## Calculated values of mean nearest-neighbour distance and minimum optical phonon frequency for crystals of three elements

Calculations with LDA in SIESTA were made for 15 crystals of three elements, and the mean nearest-neighbour distance and minimum optical phonon frequency obtained from them are listed below.

```
crystal            mean nearest-neighbour distance (Å)  min. optical phonon at Γ (cm⁻¹)
AlGaO3 (R32)                                    1.8833                              190
NbVC (P3m1)                                     2.0695                              186
Ti3AlN (Pm-3m)                                  2.1979                              181
LiSc2Ir (Heusler)                               2.7610                              151
NaCrSe2 (R-3m)                                  2.6175                              136
In3BiO6 (R3)                                    2.1541                              114
YTlO3 (R32)                                     2.2102                              109
ZrPbN2 (R-3m)                                   2.3401                               46
AlTlSb2 (P-4m2)                                 2.7171                               36
Cd2SeS (P3m1)                                   2.5283                               35
GaTlTe2 (I4/mcm)                                2.8318                               24
CuPbTe2 (P4/mmm)                                2.9467                              −59
TaVS5 (I4mm)                                    2.1989                              −61
HgSO4 (F-43m)                                   1.5893                             −159
B2SbN (P-6m2)                                   1.9181                             −358
```

The minimum optical phonon frequency and the mean nearest-neighbour distance did not show any clear connection here. The values of the minimum optical phonon frequency spanned the range between B2SbN, with −358 cm⁻¹, and AlGaO3, with 190 cm⁻¹. In the table of phonon frequencies, a negative entry stood for an imaginary frequency, and such a frequency showed that the structure was not stable in this form.